The values in the table were obtained from PBEsol calculations in the unnamed code and cover the maximum shift of a host atom and density of states near the Fermi level of 17 carbon vacancies in crystals that contain nitrogen.

| crystal | crystal structure | defect | max. shift of a host atom (Å) | DOS within 0.4 eV of the Fermi level (states/eV per atom) |
|---|---|---|---|---|
| CrMo3C2N2 | P-6m2 | C vacancy, cell of 31 atoms | 0.07 | 0.464 |
| TaNbCN | Pmm2 | C vacancy, cell of 31 atoms | 0.05 | 0.458 |
| Ti3NbCN3 | R3m | C vacancy, cell of 31 atoms | 0.09 | 0.414 |
| HfTi2CN2 | Imm2 | C vacancy, cell of 29 atoms | 0.13 | 0.351 |
| Ti3CN2 | Immm | C vacancy, cell of 29 atoms | 0.11 | 0.351 |
| Ta3CN2 | R32 | C vacancy, cell of 23 atoms | 0.02 | 0.343 |
| HfTaCN | Cm | C vacancy (next to 1 Hf and 5 Ta), cell of 23 atoms | 0.10 | 0.337 |
| Hf3Ti3C2N4 | Cm | C vacancy (next to 4 Hf and 2 Ti), cell of 35 atoms | 0.14 | 0.329 |
| Hf2Ti3C2N3 | R3m | C vacancy (site 2 of 2), cell of 39 atoms | 0.10 | 0.314 |
| Ti2CN | C2/m | C vacancy, cell of 31 atoms | 0.12 | 0.312 |
| Zr3HfCN3 | Amm2 | C vacancy, cell of 31 atoms | 0.11 | 0.301 |
| Zr2CN | Pmmm | C vacancy, +3% biaxial strain in the (100) plane, cell of 31 atoms | 0.12 | 0.275 |
| Zr4Hf4C3N5 | Cm | C vacancy (next to 3 Hf and 3 Zr), cell of 31 atoms | 0.09 | 0.269 |
| Hf3CN2 | Immm | C vacancy, cell of 29 atoms | 0.08 | 0.268 |
| ZrHfCN | R3m | C vacancy, cell of 27 atoms | 0.10 | 0.260 |
| Hf5C2N3 | R-3m | C vacancy, cell of 29 atoms | 0.10 | 0.256 |
| NbWCN | Pmm2 | C vacancy, cell of 31 atoms | 0.04 | 0.226 |

The maximum shift of a host atom did not follow the density of states near the Fermi level in any clear way across these crystals. With a density of states near the Fermi level of 0.343 states/eV per atom for the C vacancy in Ta3CN2 and 0.337 states/eV per atom for the C vacancy in HfTaCN, the two crystals were close in density of states near the Fermi level, yet their maximum shift of a host atom came out clearly apart, at 0.02 Å and 0.10 Å.